**Calculated maximum atomic spin moment, density and mean nearest-neighbour distance for crystals of three elements**

Calculated values of maximum atomic spin moment, density and mean nearest-neighbour distance for 16 crystals of three elements follow. All runs used PBEsol in VASP.

| crystal | structure | max. spin moment of an atom (μB) | density (g/cm³) | mean nearest-neighbour distance (Å) |
|---|---|---|---|---|
| Zr3VO8 | Pm-3m | 1.06 | 6.05 | 2.1282 |
| CdCoTe2 | R3m | 1.40 | 6.41 | 2.5505 |
| CoCu2Ag | Pmm2 | 1.51 | 9.70 | 2.5287 |
| Fe3GeN | Cmcm | 1.63 | 8.26 | 1.9864 |
| Co2RhIr | P3m1 | 1.69 | 13.92 | 2.4842 |
| SrFe2Bi2 | I4/mmm | 2.50 | 8.81 | 2.8263 |
| CrSbO4 | Cmcm | 2.61 | 5.47 | 1.9267 |
| GaFe2Pt | F-43m | 2.77 | 12.17 | 2.5554 |
| Fe2CoNi9 | Cmmm | 2.81 | 9.17 | 2.4540 |
| Fe7CoPt8 | Cmmm | 2.88 | 15.63 | 2.6473 |
| Mn2GaRh | P4/mmm | 3.27 | 8.71 | 2.5953 |
| MnNi3Pt2 | P4/mmm | 3.34 | 13.80 | 2.5407 |
| HoNiSb | half-Heusler | 3.65 | 9.31 | 2.7150 |
| FeHO2 | Cm | 3.68 | 4.09 | 1.3828 |
| MgMn3S4 | P-4m2 | 3.92 | 3.27 | 2.3444 |
| K2MnF4 | I4/mmm | 4.48 | 3.06 | 2.2214 |

The maximum atomic spin moment ranges from 1.06 μB for Zr3VO8 to 4.48 μB for K2MnF4. Density and maximum atomic spin moment show no clear relation in this table. Averaged over the 4 crystals that contain manganese, the maximum atomic spin moment is 3.75 μB. The remaining crystals average 2.35 μB.